### Calculated minimum direct gaps of crystals of space group R-3c

For 12 crystals of space group R-3c, the minimum direct gaps were calculated with LDA using Quantum ESPRESSO 7.5, and the results are gathered in the following table. Structural relaxation had been performed earlier with PBE, and the resulting crystal structures were used as they were. Whereas the other quantities were calculated, the mean atomic mass is obtained directly from the formula of each crystal.

```
crystal  mean atomic mass (u)  minimum direct gap (eV)
LaAlO3                  42.78                      4.0
Al2O3                   20.39                      5.8
Ga2O3                   37.49                      2.5
YAlO3                   32.78                      5.1
LaGaO3                  51.33                      3.4
GaBO3                   25.71                      3.7
AlBO3                   17.16                      5.8
In2O3                   55.53                      0.9
AlInO3                  37.96                      1.9
InBO3                   34.73                      2.9
ScBO3                   20.75                      4.0
AlGaO3                  28.94                      2.8
```

Broadly speaking, the mean atomic mass falls as the minimum direct gap rises in this set, so that crystals with a larger minimum direct gap mostly show a lower mean atomic mass. An exception can be seen in LaAlO3 compared with AlGaO3, since LaAlO3 has a larger minimum direct gap (4.0 eV as opposed to 2.8 eV) but a higher mean atomic mass (42.78 u as opposed to 28.94 u). Likewise, LaGaO3 has a larger minimum direct gap than Ga2O3, with 3.4 eV as opposed to 2.5 eV, but its mean atomic mass is higher: 51.33 u for LaGaO3 and 37.49 u for Ga2O3.